Longitudinal speed of sound, lattice parameter a, linear thermal expansion coefficient at 300 K and shear modulus for a set of crystals with the Heusler structure that contain ruthenium

I calculated the longitudinal speed of sound, lattice parameter a, linear thermal expansion coefficient at 300 K and shear modulus of 8 crystals with the Heusler structure that contain ruthenium with PBEsol, using VASP, and collected the results in the table below.

```
crystal  longitudinal speed of sound (km/s)  a (Å)  linear thermal expansion at 300 K (×10⁻⁶/K)  shear modulus (GPa)
Al2NiRu                                6.70  5.841                                         9.06                 92.7
TiAlRu2                                6.57  6.025                                         7.06                100.5
TiNbRu2                                5.97  6.187                                         7.59                 73.2
TaGaRu2                                5.79  6.128                                         6.44                128.9
Ga2IrRu                                5.36  6.002                                         9.39                105.8
LuTiRu2                                5.06  6.329                                         8.43                 76.5
LuZrRu2                                4.95  6.511                                         7.54                 77.4
LiIn2Ru                                4.50  6.427                                        13.34                 46.2
```

On the whole, a larger lattice parameter a goes with a lower longitudinal speed of sound in this table. This does not hold for TiNbRu2 and Ga2IrRu: TiNbRu2 has the larger lattice parameter a of the two, 6.187 Å against 6.002 Å, and still the higher longitudinal speed of sound, 5.97 km/s against 5.36 km/s. The longitudinal speed of sound ranges from 4.50 km/s for LiIn2Ru up to 6.70 km/s for Al2NiRu.